The table below lists the elastic constant C13 and longitudinal speed of sound of 10 crystals of space group P4/mmm, all calculated with PBEsol in GPAW.

| crystal | C13 (GPa) | longitudinal speed of sound (km/s) |
|---|---|---|
| LiFePt2 | 154.9 | 4.27 |
| Al5InN6 | 153.2 | 9.71 |
| HfTiC2 | 107.5 | 7.37 |
| HfTiCN | 107.1 | 7.51 |
| SrNiO2 | 63.4 | 6.21 |
| TaSF2 | 20.9 | 5.79 |
| LiSb | 19.6 | 3.60 |
| SrMgTe2 | 15.4 | 3.85 |
| HfTeF2 | 11.8 | 4.83 |
| Pb4Te3Se | 5.8 | 3.17 |

On the whole, a higher elastic constant C13 goes with a higher longitudinal speed of sound in this table. Check LiFePt2 and HfTiCN for yourself. LiFePt2 has the higher elastic constant C13 (154.9 GPa, against 107.1 GPa for HfTiCN), yet its longitudinal speed of sound (4.27 km/s) is lower than that of HfTiCN (7.51 km/s). Averaged over the 3 crystals that contain tellurium, the longitudinal speed of sound is 3.95 km/s, against 6.35 km/s for the remaining crystals. The highest longitudinal speed of sound in the table is that of Al5InN6, at 9.71 km/s. At the other end stands Pb4Te3Se, with 3.17 km/s. With elastic constants C13 of 154.9 GPa and 153.2 GPa, LiFePt2 and Al5InN6 are close in elastic constant C13, but their longitudinal speeds of sound (4.27 km/s and 9.71 km/s) are not.